## Debye temperature, Poisson's ratio and Young's modulus of crystals of space group Cm

The table lists Debye temperature, Poisson's ratio and Young's modulus for 8 crystals of space group Cm, calculated with PET-MAD-S 1.6 in UPET.

| crystal | elastic Debye temperature (K) | Poisson's ratio | Young's modulus (GPa) |
|---|---|---|---|
| Al2Ga2InAs5 | 320.9 | 0.2566 | 93.13 |
| NbV3N5 | 679.1 | 0.2084 | 279.53 |
| Al2InB3N6 | 804.4 | 0.2683 | 283.41 |
| TaVCN | 643.7 | 0.2170 | 460.82 |
| ZnHg2Te2S | 167.8 | 0.3370 | 45.46 |
| Al3Ga2InPN5 | 606.5 | 0.2674 | 218.58 |
| Ga2In2Sb2AsP | 245.8 | 0.2798 | 69.04 |
| Zn3Al3Sb2AsSe3 | 289.1 | 0.2659 | 75.95 |

Al2InB3N6 has the highest Debye temperature in the table, 804.4 K, and ZnHg2Te2S the lowest, 167.8 K. The Debye temperature and the Young's modulus tend to increase together across the table. Counterexample: NbV3N5, Debye temperature 679.1 K, Young's modulus 279.53 GPa, against TaVCN, Debye temperature 643.7 K, Young's modulus 460.82 GPa. The Debye temperature is higher for NbV3N5, the Young's modulus lower. The 4 crystals that contain nitrogen have a mean Debye temperature of 683.4 K, the others one of 255.9 K.